Calculated Poisson's ratio and formation energy for crystals of space group P-3m1 that contain nitrogen

The values in the following table, the Poisson's ratio and formation energy of 13 crystals of space group P-3m1 that contain nitrogen, were obtained from MACE-MPA-0 calculations in MACE.

```json
[
  {"crystal": "Hf4Ru2BN", "Poisson's ratio": 0.33, "formation energy (eV/atom)": -0.6701},
  {"crystal": "Zr2HfN3", "Poisson's ratio": 0.29, "formation energy (eV/atom)": -1.7761},
  {"crystal": "Nb2SiN3", "Poisson's ratio": 0.30, "formation energy (eV/atom)": -0.7074},
  {"crystal": "Ti2CrN3", "Poisson's ratio": 0.27, "formation energy (eV/atom)": -1.3450},
  {"crystal": "TaMoN2", "Poisson's ratio": 0.31, "formation energy (eV/atom)": -0.6552},
  {"crystal": "CrMoN2", "Poisson's ratio": 0.30, "formation energy (eV/atom)": -0.4258},
  {"crystal": "Sc2AlN3", "Poisson's ratio": 0.23, "formation energy (eV/atom)": -1.6753},
  {"crystal": "Zr3CN2", "Poisson's ratio": 0.24, "formation energy (eV/atom)": -1.4971},
  {"crystal": "Sc2GaN3", "Poisson's ratio": 0.26, "formation energy (eV/atom)": -1.3206},
  {"crystal": "TiMoN2", "Poisson's ratio": 0.30, "formation energy (eV/atom)": -0.9616},
  {"crystal": "NbMoN2", "Poisson's ratio": 0.30, "formation energy (eV/atom)": -0.6602},
  {"crystal": "TiNb2CN2", "Poisson's ratio": 0.30, "formation energy (eV/atom)": -1.1038},
  {"crystal": "Sc5GaN6", "Poisson's ratio": 0.22, "formation energy (eV/atom)": -1.6404}
]
```

On the whole, the Poisson's ratio is higher where the formation energy is higher, although the rule is not strict. CrMoN2 and Hf4Ru2BN provide a counterexample. The formation energy of CrMoN2 is higher (-0.4258 eV/atom against -0.6701 eV/atom), but the Poisson's ratio of CrMoN2 is lower (0.30 against 0.33). Of the crystals in the table, Hf4Ru2BN has the highest Poisson's ratio, at 0.33, while Sc5GaN6 has the lowest, at 0.22.